# Crystals of two elements: mean nearest-neighbour distance, density of states near the Fermi level and Fermi velocity

For 9 crystals of two elements, the table gives the mean nearest-neighbour distance, density of states near the Fermi level and Fermi velocity as calculated with rVV10 in Quantum ESPRESSO 7.5. The column of mean atomic mass is derived from the formula and is not a result of the calculations.

```
crystal,mean nearest-neighbour distance (Å),DOS within 0.2 eV of the Fermi level (states/eV per atom),mean atomic mass (u),mean Fermi velocity (×10⁵ m/s)
NbS2 (R3m),2.5035,1.00,52.34,2.066
MoTe2 (CdI2 type),2.7886,0.47,117.05,3.076
WN (wurtzite),2.0166,0.73,98.92,3.423
GaRu (CsCl type),2.6358,0.98,85.40,4.441
SiC (rock salt),2.0420,0.16,20.05,5.173
Bi3As (Cm),2.9268,0.28,175.47,7.188
Na3Hg (Fm-3m),3.3177,0.41,67.39,8.099
Mg2Cu (antifluorite),2.7188,0.46,37.39,9.535
Mg2Pd (antifluorite),2.7371,0.33,51.68,10.130
```

The density of states near the Fermi level ranges from 0.16 states/eV per atom for SiC to 1.00 states/eV per atom for NbS2. In most cases, a crystal whose density of states near the Fermi level is higher has a lower Fermi velocity. Mg2Cu and SiC run against this tendency. Mg2Cu has the higher density of states near the Fermi level, 0.46 states/eV per atom against 0.16 states/eV per atom, but its Fermi velocity, 9.535 ×10⁵ m/s, is higher than the 5.173 ×10⁵ m/s of SiC. GaRu and MoTe2 deviate too: the higher density of states near the Fermi level belongs to GaRu (0.98 states/eV per atom, against 0.47 states/eV per atom for MoTe2), but so does the higher Fermi velocity (4.441 ×10⁵ m/s, against 3.076 ×10⁵ m/s).